## Lattice parameter c and mean nearest-neighbour distance of crystals of space group R-3c that contain carbon

The lattice parameter c and mean nearest-neighbour distance shown below were not measured but calculated, with PET-OMat-S in UPET, for 12 crystals of space group R-3c that contain carbon. The mean atomic mass in the table is not a result of the calculations. It follows directly from the chemical formula.

| crystal | c (Å) | mean atomic mass (u) | mean nearest-neighbour distance (Å) |
|---|---|---|---|
| NiCO3 | 14.940 | 23.7 | 1.458 |
| MgCO3 | 15.186 | 16.9 | 1.464 |
| CoCO3 | 15.228 | 23.8 | 1.465 |
| ZnCO3 | 15.288 | 25.1 | 1.467 |
| FeCO3 | 15.640 | 23.2 | 1.474 |
| MnCO3 | 15.973 | 23.0 | 1.485 |
| CdCO3 | 16.667 | 34.5 | 1.507 |
| CaCO3 | 17.250 | 20.0 | 1.517 |
| Co3C | 13.067 | 47.2 | 1.876 |
| Ni3C | 12.970 | 47.0 | 1.881 |
| Fe3C | 13.027 | 44.9 | 1.912 |
| Pd3C | 14.311 | 82.8 | 2.069 |

The mean nearest-neighbour distance and the mean atomic mass generally go up together here: where the mean nearest-neighbour distance is larger, the mean atomic mass is usually higher too. An exception can be found in CaCO3 and CoCO3. With 1.517 Å, CaCO3 has a larger mean nearest-neighbour distance than CoCO3 with 1.465 Å, yet its mean atomic mass (20.0 u) is lower than the mean atomic mass of CoCO3 (23.8 u). Another case worth looking at is MnCO3, whose mean nearest-neighbour distance of 1.485 Å is larger than the 1.458 Å of NiCO3, while its mean atomic mass of 23.0 u is nevertheless lower than the 23.7 u we find for NiCO3. If we sort the table by mean nearest-neighbour distance, Pd3C comes out on top with 2.069 Å, and NiCO3 sits at the bottom with 1.458 Å.